The table holds calculated volume per atom and formation energy of 15 crystals of 5 elements. Method: PBEsol. Program: VASP. Unlike the other values, the mean atomic mass is fixed by the formula.

\begin{tabular}{lrrrr}
\hline
crystal & structure & mean atomic mass (u) & volume per atom (Å³) & formation energy (eV/atom) \\
\hline
MgSc2Ga2CdO8 & Pm & 35.3 & 11.788 & -2.524 \\
LiTaNbHO6 & R3 & 37.8 & 9.580 & -2.347 \\
LiNbAgBiO6 & R3 & 51.3 & 12.107 & -1.590 \\
FeRuBiSbO6 & R3 & 58.4 & 12.024 & -1.129 \\
ZrHfCo2Ni2Si4 & C222 & 61.7 & 13.192 & -0.844 \\
Ti2TaNbMo2Si12 & C2 & 49.9 & 13.792 & -0.627 \\
TaNbVC2N & Pm & 60.5 & 10.867 & -0.444 \\
Zn2Cu4SiGeSe8 & Amm2 & 69.8 & 21.142 & -0.359 \\
Al5InSbAs3P2 & Cm & 54.9 & 23.799 & -0.346 \\
Ga2CuAgTe2Se2 & C2 & 90.5 & 25.518 & -0.311 \\
ZrHf2Ti3Al2Ni & Pm & 78.3 & 17.545 & -0.284 \\
Mg2CoNi4RhC2 & I4/mmm & 46.9 & 11.052 & -0.188 \\
Al2GaInSb2P2 & Cm & 68.0 & 25.563 & -0.173 \\
Ga2In2SbAsP2 & P3m1 & 78.5 & 25.435 & -0.147 \\
Ni8Cu2Ag2SnSb3 & I4/mmm & 81.0 & 13.537 & -0.096 \\
\hline
\end{tabular}

The volume per atom is largest for Al2GaInSb2P2 (25.563 Å³) and smallest for LiTaNbHO6 (9.580 Å³). A higher mean atomic mass mostly goes with a larger volume per atom. TaNbVC2N and Ti2TaNbMo2Si12 break the trend. The mean atomic mass is higher for TaNbVC2N (60.5 u) than for Ti2TaNbMo2Si12 (49.9 u). The volume per atom is smaller for TaNbVC2N (10.867 Å³) than for Ti2TaNbMo2Si12 (13.792 Å³). Ni8Cu2Ag2SnSb3 and Al5InSbAs3P2 form a further exception. Ni8Cu2Ag2SnSb3 has the higher mean atomic mass (81.0 u, with 54.9 u for Al5InSbAs3P2). Its volume per atom is nevertheless smaller (13.537 Å³, with 23.799 Å³ for Al5InSbAs3P2). Split the table by whether the crystals contain indium. The 3 that do have a mean volume per atom of 24.932 Å³. The others have a mean of 14.345 Å³. Some of these crystals exist only on paper. Calculations of this kind cannot tell which ones can be made.